This table covers 17 point defects in crystals that contain vanadium. It shows distance to the site's neighbours and density of states near the Fermi level. These were computed with r2SCAN, using VASP.

| crystal | crystal structure | defect | mean distance to neighbours (Å) | DOS within 0.4 eV of the Fermi level (states/eV per atom) |
|---|---|---|---|---|
| VPbO3 | P4mm | 8.33% N | 1.632 | 0.105 |
| TaVN2 | Cm | 8.33% C | 2.083 | 0.175 |
| VAl3 | I4/mmm | 20% Ta | 2.779 | 0.191 |
| V3WO8 | Pmm2 | 12.5% N | 1.909 | 0.284 |
| Ta4NbVC4 | C2/m | 12.5% Zr | 2.253 | 0.314 |
| VAgSeO | Pmm2 | 25% N | 1.843 | 0.331 |
| TaNbVC3 | P3m1 | Hf-doped, cell of 24 atoms | 2.253 | 0.373 |
| VSi2 | P6_422 | 16.7% Ti | 2.597 | 0.392 |
| ZrTiVN3 | P3m1 | 16.7% C | 2.163 | 0.469 |
| NbVCO | R3m | 14.3% P | 2.396 | 0.478 |
| VN | NiAs type | 5.56% S | 2.239 | 0.506 |
| V5S4 | I4/m | Sn-doped, cell of 27 atoms | 2.659 | 0.664 |
| V3Ge | Pm-3n | 16.7% Mo | 2.774 | 1.026 |
| V3Si | Pm-3n | As-doped, cell of 32 atoms | 2.645 | 1.152 |
| VRu | CsCl type | Nb-doped, cell of 32 atoms | 2.705 | 1.401 |
| V | bcc | Ag-doped, cell of 54 atoms | 2.717 | 1.491 |
| ZrV2 | cubic Laves | Ti-doped, cell of 24 atoms | 3.005 | 1.868 |

- The largest distance to the site's neighbours in the table belongs to Ti-doped ZrV2. The smallest belongs to VPbO3 with 8.33% N.
- As a rule, a higher density of states near the Fermi level comes with a larger distance to the site's neighbours. The rule is not strict.
- VN with 5.56% S and VAl3 with 20% Ta are one exception. The density of states near the Fermi level of VN with 5.56% S is higher (0.506 states/eV per atom against 0.191 states/eV per atom). But its distance to the site's neighbours is smaller (2.239 Å against 2.779 Å).
- Split the table in two. The 4 crystals that contain oxygen have a mean distance to the site's neighbours of 1.945 Å. The rest have a mean of 2.529 Å.